For 15 point defects in crystals that contain iron, the defect formation energy, density of states near the Fermi level and maximum shift of a host atom were computed at the r2SCAN level in the unnamed plane-wave code and are listed here.

```
crystal     crystal structure                                                defect  defect formation energy (eV)  DOS within 0.4 eV of the Fermi level (states/eV per atom)  max. shift of a host atom (Å)
Fe9CoPt2                 P2/m     Pt-on-Fe antisite (site 3 of 6), cell of 24 atoms                          -0.1                                                       0.64                            0.1
GaFe3Co4               P4/mmm     Ga-on-Fe antisite (site 3 of 3), cell of 32 atoms                           0.3                                                       0.30                            0.0
FeTe2                    Pnnm                     Li interstitial, cell of 25 atoms                           0.4                                                       0.57                            0.1
ThAl8Fe4               I4/mmm    Fe-on-Al antisite (14-fold site), cell of 26 atoms                           0.6                                                       0.51                            0.0
LiFeP                  P4/nmm                          Fe vacancy, cell of 23 atoms                           1.0                                                       0.42                            0.1
Fe2NiPt                  Cmmm                          Ni vacancy, cell of 31 atoms                           1.7                                                       0.63                            0.1
Al3FeCo4                Im-3m                          Co vacancy, cell of 31 atoms                           1.8                                                       0.47                            0.0
Fe7Pt                   Im-3m  Fe vacancy (next to 6 Fe and 2 Pt), cell of 31 atoms                           1.9                                                       0.54                            0.1
Cr2FeS4                spinel                      S interstitial, cell of 29 atoms                           2.0                                                       0.25                            1.1
FeCo                   P2_1/m                          Fe vacancy, cell of 31 atoms                           2.2                                                       0.55                            0.1
LaFeSi                 P4/nmm                          La vacancy, cell of 23 atoms                           3.1                                                       0.77                            0.1
Zr2Fe                  I4/mcm                     Zr interstitial, cell of 25 atoms                           3.6                                                       0.95                            0.4
FeCu2SnSe4              I-42m                      C interstitial, cell of 33 atoms                           3.6                                                       0.21                            1.0
ZrFe4P2              P4_2/mnm                   Fe-on-Zr antisite, cell of 28 atoms                           3.8                                                       0.62                            0.0
Ba2NbFeO6              P4/mmm                     Cu interstitial, cell of 31 atoms                           4.2                                                       0.17                            0.4
```

The density of states near the Fermi level ranged from 0.17 states/eV per atom for the Cu interstitial in Ba2NbFeO6 to 0.95 states/eV per atom for the Zr interstitial in Zr2Fe. Sorting the crystals by density of states near the Fermi level did not bring the maximum shift of a host atom into any clear order.

The energies listed are for neutral defects, taking the pure elements as the source and sink of atoms.